For 13 films that contain tin, the electron affinity, band gap and ionisation energy were calculated with r2SCAN using VASP, and the results are collected in the table below.

| crystal | crystal structure | film | electron affinity (eV) | band gap (eV) | ionisation energy (eV) |
|---|---|---|---|---|---|
| NaSnP(11-20) | P6_3mc | 9.8 Å | 3.532 | 0.34 | 3.9 |
| Mg2Sn(111) | antifluorite | 11.8 Å | 2.979 | 0.48 | 3.5 |
| SnPb4Te2S3(010) | I4mm | 9.3 Å | 3.531 | 0.56 | 4.1 |
| SnPbSe2(11-20) | R-3m | 17.3 Å | 3.738 | 0.78 | 4.5 |
| Ge4SnTe4Se(11-20) | R3m | 6.3 Å | 4.284 | 0.81 | 5.1 |
| SnPb4Te5(11-20) | R-3m | 9.1 Å | 3.767 | 1.03 | 4.8 |
| Ge2Sn(100) | C2/m | 6.3 Å, H-capped | 3.738 | 1.04 | 4.8 |
| GeSn(10-10) | wurtzite | 7.5 Å, H-capped | 3.604 | 1.04 | 4.6 |
| BeCdSn2P4(100) | I-4 | 5.7 Å | 3.627 | 1.16 | 4.8 |
| PbSnS2(010) | Amm2 | 8.1 Å | 3.952 | 1.44 | 5.4 |
| SiSn(10-10) | P-3m1 | 3.7 Å, H-capped | 3.236 | 1.79 | 5.0 |
| SnC(110) | zinc blende | 10.8 Å, H-capped | 2.740 | 1.87 | 4.6 |
| ZnSnO3(0001) | R-3 | 9.4 Å | 4.328 | 2.73 | 7.1 |

In terms of electron affinity, ZnSnO3(0001) (4.328 eV) and SnC(110) (2.740 eV) mark the two ends of the range. Crystals with a higher ionisation energy tend, on the whole, to have a larger electron affinity as well. One departure from the trend involves SiSn(10-10) and SnPbSe2(11-20). The ionisation energy is 5.0 eV for SiSn(10-10) and 4.5 eV for SnPbSe2(11-20), whereas the electron affinity is 3.236 eV and 3.738 eV respectively, so the electron affinity of SiSn(10-10) is smaller despite its higher ionisation energy. Likewise, SnC(110) has a higher ionisation energy than NaSnP(11-20) (4.6 eV and 3.9 eV respectively), whereas its electron affinity, at 2.740 eV, is smaller than that of NaSnP(11-20), at 3.532 eV. A near match in ionisation energy, 5.1 eV for Ge4SnTe4Se(11-20) and 5.0 eV for SiSn(10-10), does not carry over to the electron affinity, which is 4.284 eV and 3.236 eV respectively.